### Surface energy, work function and mean nearest-neighbour distance of films that contain nitrogen

For 9 films that contain nitrogen, the surface energy, work function and mean nearest-neighbour distance were calculated with r2SCAN in the unnamed code and collected in the table below.

```
crystal	crystal structure	film	surface energy (J/m²)	work function (eV)	mean nearest-neighbour distance (Å)
Y2ScGaN4(010)	Cm	4.9 Å	2.47	3.76	2.090
Hf4N3(100)	I4/mmm	4.5 Å	1.69	2.62	2.225
YScInN3(100)	Imm2	5.0 Å	2.57	3.86	2.218
Ti2N(001)	I4_1/amd	8.8 Å	2.05	3.60	2.056
ZrHfN2(010)	C2/m	7.9 Å	2.64	4.00	2.161
NbMoN2(11-20)	P-6m2	8.7 Å	2.31	4.23	2.111
Ti3CN2(100)	C2/m	9.0 Å	3.53	3.57	2.042
ZrN(001)	rock salt	20.5 Å	1.57	2.07	2.255
ZrHfTiN3(010)	Imm2	8.9 Å	1.59	2.15	2.135
```

In most pairs of crystals, the one with the higher surface energy also had the larger work function. Ti3CN2(100) and NbMoN2(11-20) did not fit this. The surface energy of Ti3CN2(100) was higher (3.53 J/m² against 2.31 J/m²), but its work function, 3.57 eV, was smaller than the 4.23 eV of NbMoN2(11-20).